**Data set on crystals that contain arsenic: densities of states near the Fermi level**

The table below lists the densities of states near the Fermi level of 7 crystals that contain arsenic, as calculated with optB88-vdW in VASP. Prior to these calculations, the structures had been relaxed using PBE+D3(BJ). The column of mean atomic mass is given for reference and follows from the formula alone.

```
crystal	mean atomic mass (u)	DOS within 0.2 eV of the Fermi level (states/eV per atom)
NbAsS4 (P-6m2)	49.34	0.68
ScIn2AsP2 (P-6m2)	68.58	0.13
VAsSe4 (P-6m2)	73.62	0.37
AuAsPF (P3m1)	80.47	0.61
TaWAs2Cl2 (P-6m2)	97.59	0.55
WAsBr (P-6m2)	112.89	0.75
TaPtAs2Br2 (Pm)	114.28	0.38
```

When the density of states near the Fermi level is compared with the mean atomic mass across the table, no systematic trend emerges. The mean atomic mass hardly distinguishes WAsBr from TaPtAs2Br2, at 112.89 u and 114.28 u, whereas their densities of states near the Fermi level differ markedly, 0.75 states/eV per atom against 0.38 states/eV per atom.